**Computed values for crystals that contain nitrogen: mean nearest-neighbour distance and formation energy**

Calculations with PET-MAD-S 1.6, performed in UPET, provide the mean nearest-neighbour distance and formation energy of 21 crystals that contain nitrogen, which are shown in the table. The mean atomic mass needs no calculation, since it is determined by the formula of each crystal. A calculation of this kind does not reveal whether a crystal can be made. Some of the crystals considered here exist only on paper.

```
crystal	structure	mean nearest-neighbour distance (Å)	mean atomic mass (u)	formation energy (eV/atom)
Y2Al5N7	R-3m	2.1247	29	-1.405
ZnSiN2	P3m1	1.7764	30	-0.681
Ti6CN5	P-3m1	2.1207	31	-1.851
Ti4VN5	Immm	2.0958	31	-1.837
ScAlGa2N4	Pm	1.9274	33	-1.175
Zr3Si3N8	Imm2	1.8055	34	-1.204
ScAl2InN4	Imma	2.1096	34	-1.180
Al3Ga5N8	I-4m2	1.9089	34	-1.034
YGa4BN6	P3m1	1.8772	39	-0.612
YScN2	R-3m	2.3291	40	-2.057
Y2Sc2InN5	I4/mmm	2.2532	45	-1.627
Si3As3N	P6_3/m	2.0122	46	-0.061
YSc2In2N5	Imm2	2.2876	48	-1.236
Li2TaNbN2Cl2	P3m1	2.2573	48	-1.027
HfTi2N3	I4/mmm	2.1034	53	-1.959
NbMoN2	P-31m	2.2009	54	-0.858
Hf2Ti2CN3	Cm	2.1808	63	-1.769
LuYN2	P4/mmm	2.4078	73	-2.054
ZrHf3NbC3N2	Imm2	2.2598	78	-1.396
TaNb3As2N2	Cm	2.3481	80	-0.825
Hf2TaN3	P-6m2	2.2503	97	-1.511
```

Among the crystals in the table, LuYN2 has the largest mean nearest-neighbour distance, at 2.4078 Å, and ZnSiN2 the smallest, at 1.7764 Å. In general, the mean nearest-neighbour distance is larger where the mean atomic mass is higher, with some exceptions. Not every pair follows this rule. With 39 u against 29 u, YGa4BN6 has a higher mean atomic mass than Y2Al5N7, but its mean nearest-neighbour distance is smaller: 1.8772 Å compared with 2.1247 Å. Hf2Ti2CN3 and YScN2 also do not follow the tendency. Of the two, Hf2Ti2CN3 has the higher mean atomic mass, 63 u against 40 u. Its mean nearest-neighbour distance, however, is smaller, at 2.1808 Å against 2.3291 Å for YScN2.